## Data brief: density and volume per atom of crystals of the CsCl type

Using MACE, MACE-MPA-0 calculations were carried out for 7 crystals of the CsCl type. The table holds their calculated density and volume per atom. No calculation was needed for the mean atomic mass, which followed from the formula.

```json
[
  {"crystal": "HfTa", "mean atomic mass (u)": 179.7, "density (g/cm³)": 14.7, "volume per atom (Å³)": 20.3},
  {"crystal": "TlI", "mean atomic mass (u)": 165.6, "density (g/cm³)": 7.0, "volume per atom (Å³)": 39.6},
  {"crystal": "LuCd", "mean atomic mass (u)": 143.7, "density (g/cm³)": 9.6, "volume per atom (Å³)": 24.8},
  {"crystal": "HfV", "mean atomic mass (u)": 114.7, "density (g/cm³)": 10.5, "volume per atom (Å³)": 18.1},
  {"crystal": "NbAg", "mean atomic mass (u)": 100.4, "density (g/cm³)": 9.1, "volume per atom (Å³)": 18.4},
  {"crystal": "NbMo", "mean atomic mass (u)": 94.4, "density (g/cm³)": 9.3, "volume per atom (Å³)": 16.9},
  {"crystal": "FeMo", "mean atomic mass (u)": 75.9, "density (g/cm³)": 9.4, "volume per atom (Å³)": 13.4}
]
```

The volume per atom mostly rose with the mean atomic mass across the table. HfTa and TlI went against this tendency. HfTa had the higher mean atomic mass (179.7 u against 165.6 u), yet its volume per atom (20.3 Å³) was smaller than that of TlI (39.6 Å³). TlI had the largest volume per atom, at 39.6 Å³, and FeMo the smallest, at 13.4 Å³.